Here we list 7 crystals with the rock-salt structure that contain selenium together with their lattice parameter a, elastic constant C11 and elastic constant C12. The values are results of LDA calculations that we run in CP2K. The mean atomic mass needs no calculation, since the formula fixes it.

```
crystal   a (Å)  C11 (GPa)  C12 (GPa)  mean atomic mass (u)
CaSe     5.8169        131       19.6                 59.52
LaSe     5.9942        208       21.2                108.94
YSe      5.6338        242       22.4                 83.94
ScSe     5.3433        245       26.1                 61.96
VSe      5.1419        206       31.1                 64.96
InSe     5.7628         99       47.9                 96.90
NiSe     4.8549        199      103.4                 68.83
```

At the top of the range for lattice parameter a stands LaSe with 5.9942 Å. At the bottom stands NiSe with 4.8549 Å. Most crystals that have a higher elastic constant C12 show a smaller lattice parameter a. Compare InSe with ScSe: InSe has the higher elastic constant C12, 47.9 GPa against 26.1 GPa, while its lattice parameter a of 5.7628 Å is larger than the 5.3433 Å of ScSe. Going down a group in the series ScSe 5.3433 Å, YSe 5.6338 Å, LaSe 5.9942 Å, the lattice parameter a increases at every step.